**Table of effective hole mass and band gap for crystals that contain phosphorus**

Listed below are 9 crystals that contain phosphorus. For each, the effective hole mass and band gap were calculated with rSCAN, using VASP 6.6.1. These calculations start from structures relaxed with PBE.

| crystal | structure | hole mass (mₑ) | band gap (eV) |
|---|---|---|---|
| Al3InP4 | P3m1 | 0.39 | 1.80 |
| B2PN | R3m | 0.29 | 0.54 |
| Al5As2P3 | R3m | 0.32 | 1.70 |
| AlGa4As4P | Cm | 0.15 | 1.16 |
| Al2Ga6P7N | Pm | 0.26 | 1.04 |
| Al6Sb3AsP2 | Cm | 0.23 | 0.74 |
| Al5Sb4P | R3m | 0.22 | 0.52 |
| Ga4SbAs4P | Cm | 0.55 | 0.43 |
| AlGa2Sb2P | Imm2 | 0.11 | 0.45 |

- The largest value of the band gap is 1.80 eV, for Al3InP4. The smallest is 0.43 eV, for Ga4SbAs4P.
- No clear link between the effective hole mass and the band gap appears in these data.
- Split the table by whether the crystals contain antimony. The 4 that do have a mean band gap of 0.54 eV. The others average 1.25 eV.